**Computed transverse speed of sound and mean nearest-neighbour distance for a set of crystals of four elements**

We begin with a table of 12 crystals of four elements. It shows the transverse speed of sound and mean nearest-neighbour distance of each crystal, calculated in LAMMPS 22 Jul 2025 with Stillinger-Weber.

```
crystal,transverse speed of sound (km/s),mean nearest-neighbour distance (Å)
Zn3CdHg2S6 (Cm),2.365,2.39
Zn3HgSe2S2 (Pmm2),2.299,2.41
Cd2HgSeS2 (P3m1),2.299,2.54
Cd12Te2SeS9 (P31m),2.607,2.55
Cd4TeSeS2 (I-42m),2.416,2.59
Cd3TeSeS (Cm),2.259,2.60
ZnHg4Te4Se (I-4),1.444,2.65
Hg8Te6SeS (Pmm2),1.357,2.69
ZnCd4Te4Se (R3m),1.929,2.70
Cd2HgTe2Se (P3m1),1.755,2.71
CdHg3Te3Se (Cm),1.499,2.72
Cd2Hg3Te4Se (Imm2),1.537,2.74
```

When we compare mean nearest-neighbour distance and transverse speed of sound, we find that they tend to move in opposite directions: a larger mean nearest-neighbour distance mostly goes with a lower transverse speed of sound. Not every crystal fits this picture. For Cd2HgTe2Se the mean nearest-neighbour distance is 2.71 Å, which is larger than the 2.65 Å of ZnHg4Te4Se, but for ZnHg4Te4Se the transverse speed of sound is 1.444 km/s, and that of Cd2HgTe2Se, 1.755 km/s, is higher. Averaged over the 7 crystals that contain sulfur, the transverse speed of sound comes to 2.229 km/s, compared with 1.633 km/s for the others.